### Crystals of space group Cm compared by band gaps

Below are PBE values of band gaps for 10 crystals of space group Cm, obtained with FLEUR. The column of mean atomic mass follows directly from each formula.

```
crystal     band gap (eV)  mean atomic mass (u)
ZnIn4SnN6            0.00                  60.6
CdRh2Ge2Pb           0.00                 111.8
AlIn5P2N4            0.00                  59.9
W2MoSi5Ge            0.00                  75.2
In4As3P              0.00                  89.4
Ga4As3P              0.46                  66.8
SrCaSnPbO6           0.96                  55.0
Al4As3P              1.47                  45.5
AlGaInP3             1.48                  50.7
MgZnO2               1.89                  30.4
```

Mean atomic mass and band gap tend to move in opposite directions across the table. An exception is Ga4As3P: its mean atomic mass is higher than that of AlIn5P2N4 (66.8 u against 59.9 u), yet its band gap is larger (0.46 eV against 0.00 eV). With only one element changing down its group, the band gap declines throughout: Al4As3P 1.47 eV, Ga4As3P 0.46 eV, In4As3P 0.00 eV. Measured band gaps are usually larger than those calculated with PBE.